The table below lists the formation energy and band gap of 14 crystals that contain lithium, as calculated with PBE in CP2K.

\begin{tabular}{lrr}
\hline
crystal & formation energy (eV/atom) & band gap (eV) \\
\hline
NaLiSc4Au2O8 (P-1) & -2.512 & 2.5 \\
Li2MgNb2O7 (I4/mmm) & -2.387 & 1.5 \\
LiNbGeO5 (Pnma) & -2.176 & 3.5 \\
Li2AlCoO4 (C2/m) & -2.112 & 1.3 \\
Li2CoNiO4 (P-3m1) & -1.357 & 0.0 \\
Li3SeS2 (P4/mmm) & -0.739 & 0.0 \\
SrLi2HfGe2 (P-62m) & -0.471 & 0.0 \\
Li2FeCoAs2 (P-4m2) & -0.418 & 0.0 \\
Li18Si3Ge5 (P3m1) & -0.313 & 0.0 \\
Li2AgSn (Heusler) & -0.286 & 0.0 \\
LiInC12 (P6/mmm) & -0.027 & 0.0 \\
LiZn2Tl (I4/mmm) & -0.009 & 0.0 \\
LiIn2Cu3 (P-6m2) & 0.066 & 0.0 \\
LiPb2C4 (Amm2) & 0.676 & 0.0 \\
\hline
\end{tabular}

Crystals with a larger band gap tended to have a lower formation energy. This tendency did not hold for LiNbGeO5 and NaLiSc4Au2O8. Although LiNbGeO5 had the larger band gap (3.5 eV against 2.5 eV), its formation energy of -2.176 eV/atom was higher than the -2.512 eV/atom of NaLiSc4Au2O8. Averaged over the 5 crystals that contain oxygen, the formation energy was -2.109 eV/atom, and over the remaining ones -0.169 eV/atom.